**Calculated effective hole masses for crystals of space group Pm that contain sulfur**

Listed here are 7 crystals of space group Pm that contain sulfur together with their effective hole masses. The values were computed with LDA in GPAW. Before these calculations, the structures were relaxed with PBE+D3(BJ), which is not the method used here. The mean atomic mass requires no calculation of the kind described here. It is fixed by the formula.

```
crystal     hole mass (mₑ)  mean atomic mass (u)
WMoS4                  0.7                 68.01
W2Mo2SeS7              0.7                 71.91
Sb8Se5S7               0.6                 79.67
Mo4TeSe6S              1.1                 84.77
Sb8Te4SeS7             0.5                 89.39
Sb8Te5S7               0.4                 91.83
W4Se7S                 0.8                110.02
```

Among these crystals the effective hole mass is largest for Mo4TeSe6S (1.1 mₑ) and smallest for Sb8Te5S7 (0.4 mₑ). In this table the mean atomic mass and the effective hole mass show no clear relation. The mean effective hole mass is 0.5 mₑ among the 3 crystals that contain antimony and 0.8 mₑ among the remainder.